# Table of volume per atom, elastic constant C11 and transverse speed of sound, crystals that contain tin

This table holds calculated volume per atom, elastic constant C11 and transverse speed of sound for 13 crystals that contain tin. The calculations used PBEsol as implemented in VASP 6.6.1. Unlike the other columns, the mean atomic mass follows directly from the formula.

| crystal | volume per atom (Å³) | mean atomic mass (u) | C11 (GPa) | transverse speed of sound (km/s) |
|---|---|---|---|---|
| RbSnI3 (cubic perovskite) | 46.47 | 117.0 | 45 | 1.4 |
| CsSnBr3 (cubic perovskite) | 38.09 | 98.3 | 53 | 1.5 |
| CdSn2Te2Se (P3m1) | 28.12 | 114.0 | 82 | 1.8 |
| Ni4CuAgSn2 (P4/mmm) | 13.48 | 80.5 | 254 | 2.0 |
| SnPb4Se3S2 (R-3m) | 26.89 | 124.9 | 96 | 2.0 |
| CaSn3Se4 (Pm-3m) | 26.22 | 89.0 | 137 | 2.3 |
| Sn2SeS (R-3m) | 24.95 | 87.1 | 101 | 2.4 |
| Co2AuSn (P4/mmm) | 14.02 | 108.4 | 292 | 2.4 |
| CaGaSnH (P3m1) | 19.57 | 57.4 | 119 | 2.6 |
| Zn2SnO4 (spinel) | 11.56 | 44.8 | 201 | 2.7 |
| NaSn2BiO6 (R3) | 13.02 | 56.5 | 231 | 3.0 |
| Mg4GeSn (P4/mmm) | 23.43 | 48.1 | 88 | 3.1 |
| ZrFe2Sn (Heusler) | 14.59 | 80.4 | 335 | 3.4 |

- In most cases, the elastic constant C11 is lower where the volume per atom is larger.
- Compare ZrFe2Sn and Zn2SnO4: volume per atom 14.59 Å³ against 11.56 Å³, elastic constant C11 335 GPa against 201 GPa. Despite the larger volume per atom, ZrFe2Sn has the higher elastic constant C11.
- For ZrFe2Sn the elastic constant C11 is 335 GPa, the highest elastic constant C11 listed. For RbSnI3 it is 45 GPa, the lowest elastic constant C11 listed.